I calculated the minimum optical phonon frequency and mean nearest-neighbour distance of 15 crystals that contain iridium with SevenNet-0, using SevenNet, and put the results in the table below.

\begin{tabular}{lrr}
\hline
crystal & min. optical phonon at Γ (cm⁻¹) & mean nearest-neighbour distance (Å) \\
\hline
Ti2IrRuO8 (Cmm2) & 81 & 1.955 \\
RhIrO4 (Cmmm) & 138 & 1.978 \\
Sr4IrRuO8 (C2/m) & 40 & 2.136 \\
NdIrO3 (cubic perovskite) & -308 & 2.166 \\
CoNiIrSi6 (P3m1) & 34 & 2.330 \\
ZrHfIr6B (P4mm) & 54 & 2.386 \\
NiIrRuSi6 (I4mm) & 53 & 2.394 \\
NiPtIr2Si4 (Pm) & 57 & 2.404 \\
Al2CuIr (P3m1) & 88 & 2.493 \\
Mn3Al3Ir2 (P-6m2) & -82 & 2.522 \\
Al8CuIr2Ru (Cmmm) & -93 & 2.531 \\
Al4NiPtIr2 (Pm) & 68 & 2.536 \\
CuIr (P-3m1) & 54 & 2.613 \\
Cd8Ni3Ir3 (C2/m) & 22 & 2.666 \\
LiSc2Ir (Heusler) & 73 & 2.836 \\
\hline
\end{tabular}

As far as I can tell, the mean nearest-neighbour distance doesn't follow the minimum optical phonon frequency here, in either direction.

Some frequencies in the table are negative. This is the usual way of writing imaginary frequencies, and their presence means the structure is not stable as given. As a caveat, this kind of calculation can't tell which of these crystals can be made, and a few exist only on paper.